Calculated density, formation energy and mean nearest-neighbour distance for crystals that contain cobalt

Below are density, formation energy and mean nearest-neighbour distance for 14 crystals that contain cobalt. All numbers come from vdW-DF-cx calculations run in SIESTA.

| crystal | structure | density (g/cm³) | formation energy (eV/atom) | mean nearest-neighbour distance (Å) |
|---|---|---|---|---|
| MgCoF4 | Cmmm | 3.797 | -2.71 | 2.016 |
| VCoSi | half-Heusler | 5.832 | -0.58 | 2.337 |
| CrCoO3 | R3c | 5.882 | -1.70 | 1.911 |
| CoNi2Si2Ge | Pm | 7.072 | -0.38 | 2.349 |
| Co2Ni2SiGe3 | P1 | 7.723 | -0.32 | 2.322 |
| Co2NiPdGe4 | Pm | 8.563 | -0.28 | 2.364 |
| HfCo6Si2Ge4 | P-6m2 | 8.897 | -0.43 | 2.410 |
| InCoNi | P3m1 | 9.008 | 0.40 | 2.513 |
| FeCoCuPd | Pmmm | 9.704 | 0.07 | 2.521 |
| FeCoNiPd | Pmmm | 9.757 | 0.00 | 2.536 |
| CoPd | R-3m | 10.653 | 0.18 | 2.613 |
| CoRh | R-3m | 10.939 | 0.09 | 2.565 |
| Ta2Co9W | R3m | 12.930 | -0.25 | 2.463 |
| Co2NiPt | Pmmm | 13.022 | -0.02 | 2.435 |

- In general, mean nearest-neighbour distance and formation energy go up together here, with a few departures.
- HfCo6Si2Ge4 and Co2Ni2SiGe3 go against this: HfCo6Si2Ge4 has the larger mean nearest-neighbour distance (2.410 Å against 2.322 Å), yet its formation energy is lower, -0.43 eV/atom against -0.32 eV/atom.
- Compare FeCoNiPd with InCoNi as well. The mean nearest-neighbour distance of FeCoNiPd is larger (2.536 Å vs 2.513 Å), while the formation energy of FeCoNiPd is lower (0.00 eV/atom vs 0.40 eV/atom).
- Of all entries, CoPd has the largest mean nearest-neighbour distance (2.613 Å) and CrCoO3 the smallest (1.911 Å).

Not all of these crystals are known to be makeable. The calculations do not tell, and some exist only on paper.